Worked example: the mean nearest-neighbour distance and density of crystals of space group P1

Here we look at 17 crystals of space group P1. Their mean nearest-neighbour distance and density, as listed below, are results of calculations with PBEsol, performed in SIESTA 5.4.2. The mean atomic mass is included for comparison. It is fixed by the formula and is not a computed result.

| crystal | mean nearest-neighbour distance (Å) | density (g/cm³) | mean atomic mass (u) |
|---|---|---|---|
| Mg2WMoH4O10 | 1.549 | 3.846 | 27.36 |
| HfW3O8 | 2.029 | 11.378 | 71.50 |
| Ga5InAs5P | 2.450 | 5.103 | 72.42 |
| ZrHf3O8 | 2.059 | 9.446 | 62.89 |
| Si4Ge6SnPb | 2.446 | 4.964 | 72.84 |
| AlGa7C2O8 | 1.877 | 4.482 | 37.06 |
| WMo3O12 | 1.784 | 5.294 | 41.48 |
| Zr3HfO8 | 2.066 | 7.161 | 48.35 |
| Y2TaNbO8 | 2.033 | 6.830 | 48.30 |
| SiGe3N4O2 | 1.752 | 4.191 | 33.40 |
| Ga3In3As5P | 2.492 | 5.233 | 79.93 |
| Pd2AsP3 | 2.276 | 6.114 | 63.45 |
| Zr2HfTiO8 | 2.009 | 6.647 | 44.73 |
| LuScSiGeO7 | 1.772 | 5.275 | 39.33 |
| Ni2PtRuSi2Ge2 | 2.360 | 9.254 | 76.87 |
| Si3GeN4O2 | 1.695 | 3.312 | 24.49 |
| ZnCu2SnSe3S | 2.358 | 5.371 | 72.52 |

Among these crystals, the mean nearest-neighbour distance is largest for Ga3In3As5P and smallest for Mg2WMoH4O10, with values of 2.492 Å and 1.549 Å respectively. Broadly speaking, the mean atomic mass increases with the mean nearest-neighbour distance in this set, so that a larger mean nearest-neighbour distance generally means a higher mean atomic mass. The trend does not hold for Zr3HfO8 and HfW3O8. Although the mean nearest-neighbour distance of Zr3HfO8 is larger (2.066 Å compared with 2.029 Å), its mean atomic mass of 48.35 u is lower than the 71.50 u of HfW3O8. For HfW3O8 the mean nearest-neighbour distance is 2.029 Å and for Y2TaNbO8 it is 2.033 Å, almost the same value. The mean atomic mass, on the other hand, is 71.50 u for HfW3O8 and 48.30 u for Y2TaNbO8. Not every crystal in this list is known to be makeable. Calculations of this kind cannot decide that, and some of these crystals exist only on paper.